Computed minimum direct gap, bulk modulus, mean nearest-neighbour distance and shear modulus: crystals of three elements

Using GPAW with SCAN, we computed minimum direct gap, bulk modulus, mean nearest-neighbour distance and shear modulus for 8 crystals of three elements. The values follow.

```
crystal         structure  minimum direct gap (eV)  bulk modulus (GPa)  mean nearest-neighbour distance (Å)  shear modulus (GPa)
ZnBeS2              P-4m2                     3.62                  90                                2.182                   50
CaLiH3   cubic perovskite                     2.90                  51                                1.952                   56
ZrPtGe       half-Heusler                     2.15                 165                                2.648                   76
Li3AuO              Pm-3m                     1.57                  58                                2.133                   37
HfNiGe       half-Heusler                     1.45                 165                                2.503                   97
HfNiSi       half-Heusler                     1.39                 171                                2.480                   99
Na3AuO              Pm-3m                     1.34                  37                                2.453                   24
Rb3AuO              Pm-3m                     0.30                  19                                2.976                   11
```

Broadly, a crystal with a higher bulk modulus also has a higher shear modulus. An exception: ZnBeS2 has the higher bulk modulus (90 GPa against 51 GPa for CaLiH3) but a lower shear modulus (50 GPa against 56 GPa).